Calculated values of density of states near the Fermi level, mean nearest-neighbour distance and work function are given for 6 films with (10-10) faces. The calculations used optB88-vdW in SIESTA.

| crystal | crystal structure | film | DOS within 0.2 eV of the Fermi level (states/eV per atom) | mean nearest-neighbour distance (Å) | work function (eV) |
|---|---|---|---|---|---|
| IrTe2(10-10) | CdI2 type | 10.2 Å | 0.58 | 2.6475 | 4.840 |
| Pt2GeSn(10-10) | – | 7 Å, Ge at the surface | 0.55 | 2.6439 | 4.676 |
| CoNi(10-10) | R-3m | 4.2 Å | 1.46 | 2.3618 | 4.529 |
| PtSn(10-10) | – | 7 Å, Sn at the surface | 0.68 | 2.7323 | 4.294 |
| Pt2SnPb(10-10) | – | 7 Å, Pb at the surface | 0.84 | 2.7587 | 3.964 |
| InPt2Sn(10-10) | – | 7 Å, In at the surface | 0.53 | 2.7314 | 3.880 |

In this table the density of states near the Fermi level and the work function show no clear relation.